**The Poisson's ratio, longitudinal speed of sound and Young's modulus of crystals that contain oxygen**

For 19 crystals that contain oxygen, the table gives the Poisson's ratio, longitudinal speed of sound and Young's modulus. These are calculated values, obtained with SevenNet-l3i5 in SevenNet 0.13.0.

| crystal | Poisson's ratio | longitudinal speed of sound (km/s) | Young's modulus (GPa) |
|---|---|---|---|
| Cd2HgO3 (Cm) | 0.416 | 3.68 | 41 |
| SiGeP2O (Cc) | 0.175 | 4.11 | 51 |
| Ta3AgO8 (Pmmn) | 0.375 | 3.56 | 51 |
| ScTiBi2O6 (R3) | 0.259 | 3.56 | 78 |
| ScInO3 (cubic perovskite) | 0.383 | 5.61 | 85 |
| MoPb3O8 (Immm) | 0.329 | 4.10 | 90 |
| LiCuO2 (C2/m) | 0.315 | 5.63 | 98 |
| TiSnPb2O6 (P4mm) | 0.291 | 4.44 | 122 |
| Zn2GePbO6 (R3) | 0.333 | 5.72 | 160 |
| KAlRu2O6 (Imm2) | 0.357 | 7.08 | 161 |
| NbIr2RuO8 (Imm2) | 0.372 | 6.08 | 179 |
| RbNb4O5F (P4/mmm) | 0.278 | 6.30 | 188 |
| SiGePb2O8 (Pmmm) | 0.290 | 5.70 | 190 |
| PbTiO3 (cubic perovskite) | 0.282 | 5.95 | 222 |
| ZrHfGe2O8 (I-4) | 0.325 | 6.79 | 222 |
| Zr2GeSnO8 (Immm) | 0.303 | 7.35 | 225 |
| Ba2SrZr2Nb2O12 (R-3m) | 0.264 | 7.22 | 228 |
| WSe3O12 (R-3) | 0.124 | 6.43 | 239 |
| BaSr2Hf3O9 (P-3m1) | 0.254 | 6.15 | 239 |

There is a tendency for the Young's modulus and the longitudinal speed of sound to rise together, so a higher Young's modulus usually comes with a higher longitudinal speed of sound. One exception is PbTiO3, with a Young's modulus of 222 GPa and a longitudinal speed of sound of 5.95 km/s, compared with KAlRu2O6, with a Young's modulus of 161 GPa and a longitudinal speed of sound of 7.08 km/s. Its Young's modulus is higher, but its longitudinal speed of sound is lower. Crystals that contain zirconium, 3 in this table, average 225 GPa in Young's modulus, while the others average 137 GPa.